**Calculated volume per atom and density for crystals of space group Pmm2**

Each row is one of 15 crystals of space group Pmm2. The columns give the volume per atom and density. These are calculated values (r2SCAN, VASP 6.6.1). These calculations do not show whether all of these crystals can be made. Some exist only on paper.

| crystal | volume per atom (Å³) | density (g/cm³) |
|---|---|---|
| CrWN2 | 9.2 | 11.94 |
| WMo3N2 | 12.0 | 11.51 |
| NiCu2Ag3Sn2 | 16.3 | 9.54 |
| HfTiV2Mo8 | 16.7 | 9.06 |
| HfTi2Pb3O9 | 13.3 | 8.67 |
| Ti3Mo5N8 | 9.9 | 7.73 |
| TiPbBi2O6 | 17.1 | 7.47 |
| HgSnTeS | 28.3 | 7.02 |
| TaZn2SbAs4 | 25.3 | 6.03 |
| Si5Pb3 | 26.8 | 5.90 |
| In3AgSbAsSe2 | 30.0 | 5.59 |
| Sr2AlGaGe2 | 25.2 | 4.59 |
| YAl3Sb4 | 30.6 | 4.46 |
| CsRb3Na2O6 | 20.5 | 3.58 |
| BaLi4MgSi2 | 21.1 | 2.42 |

Of all crystals in the table, CrWN2 has the highest density (11.94 g/cm³). BaLi4MgSi2 has the lowest density (2.42 g/cm³). Compare the density and volume per atom columns. Mostly, where the density is higher, the volume per atom is smaller. Not all crystals follow it. HgSnTeS has a higher density than CsRb3Na2O6, 7.02 g/cm³ versus 3.58 g/cm³. Its volume per atom, however, is larger: 28.3 Å³ versus 20.5 Å³. HgSnTeS is denser than CsRb3Na2O6 because its atoms are heavier on average (120 u against 44 u). This outweighs its larger volume per atom. Density is mean atomic mass divided by volume per atom. Compare In3AgSbAsSe2 with BaLi4MgSi2 as well. The density is 5.59 g/cm³ for In3AgSbAsSe2 and 2.42 g/cm³ for BaLi4MgSi2. So In3AgSbAsSe2 has the higher density. But the volume per atom of In3AgSbAsSe2 (30.0 Å³) is larger than that of BaLi4MgSi2 (21.1 Å³). This is a further exception. The mean atomic mass is 101 u for In3AgSbAsSe2 and 31 u for BaLi4MgSi2. This explains why In3AgSbAsSe2 is denser, even with more volume per atom. Density is mass per atom divided by volume per atom. The mean density is 10.39 g/cm³ for the 3 crystals that contain nitrogen. It is 6.19 g/cm³ for the remaining crystals.